Crystals that contain oxygen: effective electron mass, band gap and mean nearest-neighbour distance

The table that follows gathers 11 crystals that contain oxygen together with their effective electron mass, band gap and mean nearest-neighbour distance. The values are not measured but calculated, with PBEsol as implemented in VASP.

| crystal | structure | electron mass (mₑ) | band gap (eV) | mean nearest-neighbour distance (Å) |
|---|---|---|---|---|
| MgIn4CdO8 | F-43m | 0.2 | 1.38 | 2.134 |
| Sc2Zn2AlInO8 | Cm | 0.3 | 1.93 | 1.980 |
| Ag4WMoO8 | F-43m | 0.7 | 1.63 | 1.973 |
| Ti2SiGeO8 | I-4m2 | 3.8 | 2.75 | 1.734 |
| CdSi2SnO6 | C2/c | 2.0 | 2.99 | 1.756 |
| SrCaSn2O6 | Fm-3m | 0.2 | 1.48 | 2.189 |
| ZrHfSiGeO8 | Imm2 | 0.4 | 1.44 | 1.871 |
| Si3SnO8 | P-4 | 0.8 | 3.87 | 1.654 |
| NbPO4 | Pna2_1 | 0.9 | 2.23 | 1.737 |
| Mg2MoSiO7 | Cm | 4.0 | 2.48 | 1.760 |
| Sc3InO6 | R3 | 0.6 | 3.96 | 2.067 |

On the whole, crystals with a larger effective electron mass have a smaller mean nearest-neighbour distance, although there are exceptions. A counterexample: Mg2MoSiO7 (effective electron mass 4.0 mₑ, mean nearest-neighbour distance 1.760 Å) and Si3SnO8 (effective electron mass 0.8 mₑ, mean nearest-neighbour distance 1.654 Å). The effective electron mass of Mg2MoSiO7 is larger, yet its mean nearest-neighbour distance is larger. Of the crystals in the table, SrCaSn2O6 has the largest mean nearest-neighbour distance, 2.189 Å, and Si3SnO8 the smallest, 1.654 Å. I note that PBEsol tends to give band gaps below the measured values.